We calculated the density and minimum direct gap for 11 crystals that contain copper, using PBEsol in GPAW, and collected the results in the table that follows.

| crystal | structure | density (g/cm³) | minimum direct gap (eV) |
|---|---|---|---|
| HfCu2WO6 | R-3 | 8.8 | 0.6 |
| CuAgO | Cmme | 7.1 | 0.3 |
| CuBiTeSe | R3m | 6.6 | 0.8 |
| CuBO2 | I-42d | 5.5 | 0.9 |
| AlInCu2Se4 | I-4 | 5.3 | 0.3 |
| Cu4SO | P-43m | 5.3 | 1.2 |
| Ga2Cu2SeS3 | C2 | 4.7 | 0.6 |
| NaMgCuTe2 | P-4m2 | 4.5 | 1.0 |
| Cs3CuO | P6_3/mmc | 4.3 | 1.6 |
| SrScCuS3 | Cmcm | 4.2 | 1.1 |
| AlCuS2 | R-3m | 3.5 | 2.0 |

Looking across the table, a higher density tends to come with a smaller minimum direct gap. The tendency does not hold for every pair. CuBiTeSe has the higher density (6.6 g/cm³ against 5.3 g/cm³ for AlInCu2Se4), yet its minimum direct gap of 0.8 eV is larger than that of AlInCu2Se4, at 0.3 eV. Of the crystals here, 3 contain selenium. Their mean minimum direct gap is 0.6 eV, against 1.1 eV for the others.